**Computed change in volume per atom, substitution energy, distance to the site's neighbours and density of states near the Fermi level, point defects in crystals that contain nickel**

Below are calculated values of change in volume per atom, substitution energy, distance to the site's neighbours and density of states near the Fermi level for 10 point defects in crystals that contain nickel. All calculations used r2SCAN in the unnamed code.

| crystal | crystal structure | defect | change in volume (%) | substitution energy (eV) | mean distance to neighbours (Å) | DOS within 0.4 eV of the Fermi level (states/eV per atom) |
|---|---|---|---|---|---|---|
| NiPdGe | P4/nmm | Sn-doped, cell of 24 atoms | 2.3 | 0.60 | 2.6137 | 0.22 |
| V3Ni | Pm-3n | Ti-doped, cell of 32 atoms | 0.7 | −0.10 | 2.7245 | 1.23 |
| Ni3S4 | Fd-3m | Cu-doped, cell of 28 atoms | 1.1 | 0.44 | 2.2379 | 0.58 |
| YNi | Pnma | La-doped, cell of 32 atoms | 0.8 | 0.37 | 2.9508 | 0.71 |
| Co3NiSi4 | R3 | Au-doped, cell of 32 atoms | 2.8 | 3.12 | 2.6202 | 0.35 |
| Ni2Si3 | P6_3/mmc | Pt-doped, cell of 30 atoms | 2.0 | −0.29 | 2.4794 | 0.26 |
| Ni3O8 | R-3 | S-doped, cell of 33 atoms | 3.7 | 0.76 | 1.5924 | 0.28 |
| Al2NiPt | I4/mmm | Au-doped, cell of 32 atoms | 0.8 | 1.64 | 2.8067 | 0.38 |
| AlNi | R-3m | Li-doped, cell of 32 atoms | 0.9 | 0.86 | 2.6321 | 0.45 |
| In2Ni3Se2 | R-3m | Al-doped, cell of 28 atoms | 1.9 | 0.13 | 2.4100 | 0.43 |

The density of states near the Fermi level and the change in volume per atom tend to move in opposite directions. Where the density of states near the Fermi level is higher, the change in volume per atom is mostly smaller. One exception is Cu-doped Ni3S4 against Au-doped Al2NiPt: Cu-doped Ni3S4 has the higher density of states near the Fermi level (0.58 states/eV per atom against 0.38 states/eV per atom), yet its change in volume per atom is larger (1.1 % against 0.8 %). The extremes of change in volume per atom are 3.7 % for S-doped Ni3O8 and 0.7 % for Ti-doped V3Ni. Each defect is neutral, and its energy is taken with respect to the pure elements as the source or sink of atoms.